# Point defects in crystals that contain titanium and their calculated distance to the site's neighbours, substitution energy and change in volume per atom

Calculated values of the distance to the site's neighbours, substitution energy and change in volume per atom are reported here for 8 point defects in crystals that contain titanium. All calculations used PET-OMat-S+D3(BJ) as implemented in UPET 0.3.1.

```
crystal      crystal structure                      defect  mean distance to neighbours (Å)  substitution energy (eV)  change in volume (%)
Ti2Sn3Se4S6               P3m1  As-doped, cell of 45 atoms                            2.696                       1.4                 -0.27
Hf2TiSe3S3                P3m1  Cl-doped, cell of 36 atoms                            2.596                      -1.1                 -0.02
Hf3TiSe3S5                P3m1  Nb-doped, cell of 48 atoms                            2.552                       1.0                 -0.01
Ti2PdPtSi2              Pmn2_1  As-doped, cell of 24 atoms                            2.603                       0.6                  0.80
KLaTi2O6                P4/mmm  Hf-doped, cell of 40 atoms                            2.045                      -1.1                  2.09
ZrHfTi2O8                   P2  Nb-doped, cell of 24 atoms                            1.967                       2.0                  2.47
HfTiO4                   F-43m  Er-doped, cell of 24 atoms                            2.091                       2.6                  3.20
Sr3Ti2O7                I4/mmm  Bi-doped, cell of 48 atoms                            2.139                       8.2                  3.29
```

Among the crystals listed, As-doped Ti2Sn3Se4S6 has the largest distance to the site's neighbours (2.696 Å) and Nb-doped ZrHfTi2O8 the smallest (1.967 Å). The table shows distance to the site's neighbours and change in volume per atom moving in opposite directions: where the distance to the site's neighbours is larger, the change in volume per atom is mostly smaller. The tendency does not hold for Bi-doped Sr3Ti2O7 compared with Hf-doped KLaTi2O6. Although the distance to the site's neighbours of Bi-doped Sr3Ti2O7 is larger, 2.139 Å as opposed to 2.045 Å, its change in volume per atom of 3.29 % is larger than the 2.09 % of Hf-doped KLaTi2O6. A mean distance to the site's neighbours of 2.061 Å is found for the 4 entries that contain oxygen, as against 2.612 Å for the others.